**Debye temperature and lattice thermal conductivity at 300 K of crystals of space group P3m1 that contain phosphorus**

For this exercise I calculated the Debye temperature and lattice thermal conductivity at 300 K of 11 crystals of space group P3m1 that contain phosphorus with PBEsol, running VASP, and collected the results in the table below.

| crystal | elastic Debye temperature (K) | lattice thermal conductivity at 300 K (W/(m K)) |
|---|---|---|
| B2PN | 1234 | 53.5 |
| AlBP2 | 686 | 54.8 |
| B3SbAsP | 643 | 159.9 |
| Al4AsP3 | 475 | 41.8 |
| GaAlP2 | 466 | 49.1 |
| AlGa2P3 | 457 | 49.8 |
| Al3Ga3AsP5 | 440 | 37.9 |
| Al2InP3 | 415 | 30.8 |
| Al3SbAsP | 368 | 25.7 |
| Ga3SbAsP | 311 | 18.5 |
| In3SbAsP | 227 | 9.5 |

- The highest lattice thermal conductivity at 300 K in the table belongs to B3SbAsP (159.9 W/(m K)), the lowest to In3SbAsP (9.5 W/(m K)).
- A higher Debye temperature tends to come with a higher lattice thermal conductivity at 300 K here, although the pattern is not strict.
- There are exceptions, such as B2PN and B3SbAsP: B2PN has the higher Debye temperature (1234 K against 643 K), yet its lattice thermal conductivity at 300 K is lower (53.5 W/(m K) against 159.9 W/(m K)).
- The 3 crystals that contain boron have a mean lattice thermal conductivity at 300 K of 89.4 W/(m K). For the others the mean is 32.9 W/(m K).

Keep in mind that these calculations say nothing about whether each crystal can actually be made. Some are known only on paper.